Calculated maximum gap near the Fermi level and defect formation energy of point defects in crystals that contain selenium

Calculated values of the maximum gap near the Fermi level and defect formation energy are presented for 11 point defects in crystals that contain selenium. The calculations were carried out with GPAW at the PBEsol level.

```
crystal       crystal structure                                                    defect  max. gap near the Fermi level (eV)  defect formation energy (eV)
Ga2SeS                        –                 S-on-Se antisite, sheet, cell of 32 atoms                                 2.2                        −0.218
BiSb3Te3Se3                   –  Se-on-Te antisite (site 3 of 3), sheet, cell of 20 atoms                                 0.5                        −0.181
ZnIn2Se4                    I-4                       In-on-Zn antisite, cell of 35 atoms                                 0.8                         0.966
Sb4Te2SeS3                    –  Te-on-Sb antisite (site 1 of 4), sheet, cell of 20 atoms                                 0.3                         1.140
Cd3Hg3Te4Se2                 Cm      Te vacancy (next to 3 Cd and 1 Hg), cell of 23 atoms                                 0.2                         1.885
Bi2Sb2Te5Se                   –                       Bi vacancy, sheet, cell of 19 atoms                                 0.6                         1.982
GeSe                          –                       Se vacancy, sheet, cell of 35 atoms                                 0.5                         1.997
ZnSe                zinc blende                          H interstitial, cell of 33 atoms                                 1.1                         2.176
Zn2HgTe2Se                 P3m1        Hg-on-Te antisite (next to 4 Zn), cell of 24 atoms                                 0.2                         2.385
MgSe3N                        –                Se-on-Mg antisite, sheet, cell of 30 atoms                                 0.3                         2.832
Cd2SeS                      R3m       Cd vacancy (next to 3 S and 1 Se), cell of 27 atoms                                 0.9                         3.679
```

A mean maximum gap near the Fermi level of 1.1 eV is obtained for the 3 crystals that contain sulfur, as opposed to 0.5 eV for the rest of the set. The data provide no clear evidence of a correlation between the maximum gap near the Fermi level and the defect formation energy.

Energies are quoted for neutral defects, with the pure elements serving as the reference for exchanged atoms.